Density and mean nearest-neighbour distance computed for crystals that contain zinc

We calculate the density and mean nearest-neighbour distance of 17 crystals that contain zinc with PBEsol in VASP 6.6.1, and the following table reports the results.

```
crystal,density (g/cm³),mean nearest-neighbour distance (Å)
Zn2BeHgTe4 (Pmm2),6.33,2.59
YbZn2Sb2 (P-3m1),7.48,2.76
ZnCu2P2 (I4/mmm),5.93,2.39
Hf3Zn2Au (P-3m1),13.32,2.83
Zn4TeSe3 (P-43m),5.47,2.48
Zn5Cd3O8 (Pm),6.15,2.00
MgZnCl4 (Pc),2.38,2.28
ZrZn2Cu3 (P-3m1),8.12,2.52
ZnHgP (half-Heusler),8.23,2.69
ZnCd3S4 (Pm),4.73,2.43
VZnCu2S4 (I-4),4.30,2.25
MgZnAl4Te8 (F-43m),5.20,2.72
ZnNiCuAu (F-43m),12.22,2.57
MnZn4Se5 (R3m),5.17,2.45
Mg2ZnN2 (P-3m1),4.19,2.12
TiZnRh2 (P4/mmm),9.74,2.61
La4ZnAs4O (P-43m),6.36,2.42
```

A larger mean nearest-neighbour distance tends to go with a higher density in this table. Compare ZnCd3S4 with Zn5Cd3O8. The mean nearest-neighbour distance of ZnCd3S4 is larger (2.43 Å against 2.00 Å), while its density is lower (4.73 g/cm³ against 6.15 g/cm³). The density spans a range from 2.38 g/cm³ for MgZnCl4 to 13.32 g/cm³ for Hf3Zn2Au.